Computed Young's modulus and elastic constant C13 across crystals of three elements

Below are 7 crystals of three elements with their Young's modulus and elastic constant C13, each calculated in SevenNet using SevenNet-0.

<table>
<tr><th>crystal</th><th>structure</th><th>Young's modulus (GPa)</th><th>C13 (GPa)</th></tr>
<tr><td>TaNbN</td><td>P4/nmm</td><td>128</td><td>159.61</td></tr>
<tr><td>MnAl3Ni4</td><td>Im-3m</td><td>92</td><td>138.53</td></tr>
<tr><td>NiPdSi</td><td>P3m1</td><td>54</td><td>124.99</td></tr>
<tr><td>MnNi2Sb</td><td>P6_3/mmc</td><td>15</td><td>95.68</td></tr>
<tr><td>Mg2Cu3O5</td><td>R3m</td><td>63</td><td>83.64</td></tr>
<tr><td>CuPdSn2</td><td>P-3m1</td><td>44</td><td>73.67</td></tr>
<tr><td>CuAgCl2</td><td>P3m1</td><td>20</td><td>39.33</td></tr>
</table>

Across the table, Young's moduli and elastic constants C13 mostly rise together. Exceptions exist, among them CuPdSn2 and MnNi2Sb. The Young's modulus of CuPdSn2 is higher (44 GPa versus 15 GPa), while its elastic constant C13 is lower (73.67 GPa versus 95.68 GPa). The Young's modulus ranges from 15 GPa for MnNi2Sb to 128 GPa for TaNbN.